**Change in volume per atom and distance to the site's neighbours across point defects in crystals that contain yttrium**

For 10 point defects in crystals that contain yttrium, change in volume per atom and distance to the site's neighbours were calculated with PBE in Quantum ESPRESSO 7.5 and are tabulated below.

| crystal | crystal structure | defect | change in volume (%) | mean distance to neighbours (Å) |
|---|---|---|---|---|
| Y3ScO6 | R3 | Hf-doped, cell of 30 atoms | -0.9 | 2.1469 |
| YSc5N6 | C2/m | Mn-doped, cell of 36 atoms | -1.8 | 2.1706 |
| YScN2 | C2/m | 25% Ti | -5.5 | 2.2328 |
| YSc4AlN6 | C2 | 16.7% C | 2.3 | 2.2982 |
| YSc3Al2N6 | P3m1 | 16.7% C | 1.9 | 2.3243 |
| YSc7N8 | R-3m | 12.5% O | -0.5 | 2.3616 |
| YIn3N4 | Pm-3m | 12.5% C | 1.1 | 2.3851 |
| Ba2YCu3O7 | Pmmm | 14.3% Cl | 12.5 | 2.4751 |
| La3YO6 | P3m1 | 5.56% F | 0.3 | 2.4942 |
| Y2Sc2AlN5 | Cm | 25% Pb | 6.4 | 2.5576 |

The change in volume per atom is largest for Ba2YCu3O7 with 14.3% Cl, at 12.5 %, and smallest for YScN2 with 25% Ti, at -5.5 %. A larger change in volume per atom tends to go with a larger distance to the site's neighbours. Counter to this, the distance to the site's neighbours of YSc4AlN6 with 16.7% C (2.2982 Å) is smaller than that of La3YO6 with 5.56% F (2.4942 Å), although YSc4AlN6 with 16.7% C has the larger change in volume per atom (2.3 % against 0.3 %). A mean change in volume per atom of 0.3 % holds for the 7 crystals that contain scandium, compared with 4.6 % for the others.